Calculated volume per atom and density of crystals that contain oxygen

Listed in the table are the volume per atom and density of 10 crystals that contain oxygen, computed with CHGNet 0.3.0 using the the chgnet package code. The mean atomic mass was not obtained from the calculations but simply worked out from each formula.

| crystal | volume per atom (Å³) | mean atomic mass (u) | density (g/cm³) |
|---|---|---|---|
| LaCuO2 (R-3m) | 18.2 | 58.6 | 5.334 |
| LaCoPO (P4/nmm) | 16.6 | 61.2 | 6.133 |
| Sr3HfMn2O9 (P4/mmm) | 12.7 | 46.3 | 6.058 |
| LaTaO4 (P-4m2) | 12.7 | 64.0 | 8.378 |
| GeSnO4 (I-4m2) | 12.7 | 42.6 | 5.583 |
| Sr2TiCoO6 (P4/mmm) | 11.8 | 37.8 | 5.298 |
| NbFeO4 (Cmmm) | 11.5 | 35.5 | 5.107 |
| YScAl2O6 (P-3m1) | 11.3 | 28.4 | 4.159 |
| IrO2 (rutile) | 11.0 | 74.7 | 11.301 |
| SiO2 (I4_1/amd) | 8.7 | 20.0 | 3.831 |

The density is highest for IrO2 (11.301 g/cm³) and lowest for SiO2 (3.831 g/cm³). The mean atomic mass follows the density fairly well here. In most pairs of crystals, the one with the higher density also has the higher mean atomic mass.

One exception is worth pointing out: Sr3HfMn2O9 has a higher density than LaCuO2 (6.058 g/cm³ against 5.334 g/cm³), but its mean atomic mass is lower, 46.3 u compared with 58.6 u. At first sight it may seem odd that LaCuO2 is less dense than Sr3HfMn2O9 even though its atoms are heavier. The explanation is that they take up more room, 18.2 Å³ per atom against 12.7 Å³, and density is the mean atomic mass divided by the volume per atom.